The table lists the band gaps of 12 crystals that contain sulfur, calculated with PBEsol in Quantum ESPRESSO 7.5. Structural relaxation was done separately, with r2SCAN+D3(BJ), prior to these calculations. Unlike the other columns, the mean atomic mass is fixed by the formula alone.

```
crystal    structure  mean atomic mass (u)  band gap (eV)
TiMoS4           R3m                 45.34           0.00
Ti2WMoS8          Pm                 52.67           0.00
Hf2Se3S         P3m1                104.33           0.39
In4Se3S         P3m1                 91.03           0.41
MoTeS         P6_3mc                 85.20           0.45
ZrSnSe2S2       P3m1                 72.00           0.48
Ga4Se3S         P3m1                 68.48           0.99
Bi2TeS2         R-3m                121.94           1.06
Al4Se3S         P3m1                 47.11           1.10
Hg4TeSO8          P2                 77.86           1.14
Pd3P2S8        P-3m1                 49.05           1.43
Hg2SO4          P2/c                 71.03           1.93
```

No clear relation between the band gap and the mean atomic mass is apparent in these data. For Al4Se3S 1.10 eV, Ga4Se3S 0.99 eV, In4Se3S 0.41 eV, where one element moves down its group, each step lowers the band gap. For the 3 crystals that contain molybdenum, the mean band gap is 0.15 eV, compared with 0.99 eV for the others. Caveat: these results do not establish that every crystal here can be made. Some exist only on paper.